Calculated degree of spin polarisation near the Fermi level, maximum atomic spin moment, mean nearest-neighbour distance and density of states near the Fermi level for crystals of two elements

This table covers degree of spin polarisation near the Fermi level, maximum atomic spin moment, mean nearest-neighbour distance and density of states near the Fermi level for 7 crystals of two elements. The numbers come from calculations. They were run in VASP with r2SCAN.

<table>
<tr><th>crystal</th><th>degree of spin polarisation (%)</th><th>max. spin moment of an atom (μB)</th><th>mean nearest-neighbour distance (Å)</th><th>DOS within 0.2 eV of the Fermi level (states/eV per atom)</th></tr>
<tr><td>Ni4N (Pm-3m)</td><td>69.5</td><td>0.812</td><td>2.00</td><td>1.4</td></tr>
<tr><td>CoCu (CsCl type)</td><td>66.4</td><td>1.812</td><td>2.44</td><td>0.9</td></tr>
<tr><td>CoNi2 (CdI2 type)</td><td>72.9</td><td>1.914</td><td>2.45</td><td>1.0</td></tr>
<tr><td>CoCu4 (R-3m)</td><td>33.9</td><td>1.903</td><td>2.51</td><td>0.4</td></tr>
<tr><td>Mn2Sb (P4/nmm)</td><td>39.9</td><td>3.957</td><td>2.79</td><td>0.6</td></tr>
<tr><td>HoP (rock salt)</td><td>24.7</td><td>3.880</td><td>2.82</td><td>0.1</td></tr>
<tr><td>TbSe (rock salt)</td><td>91.7</td><td>5.682</td><td>2.88</td><td>4.6</td></tr>
</table>

Compare the maximum atomic spin moment with the mean nearest-neighbour distance. Crystals with a larger maximum atomic spin moment mostly have a larger mean nearest-neighbour distance too. This is a tendency, not a rule. An exception is CoNi2 compared with CoCu4. Its maximum atomic spin moment is larger: 1.914 μB versus 1.903 μB. Its mean nearest-neighbour distance is smaller: 2.45 Å versus 2.51 Å. TbSe has the largest mean nearest-neighbour distance in the table, at 2.88 Å. Ni4N has the smallest, at 2.00 Å.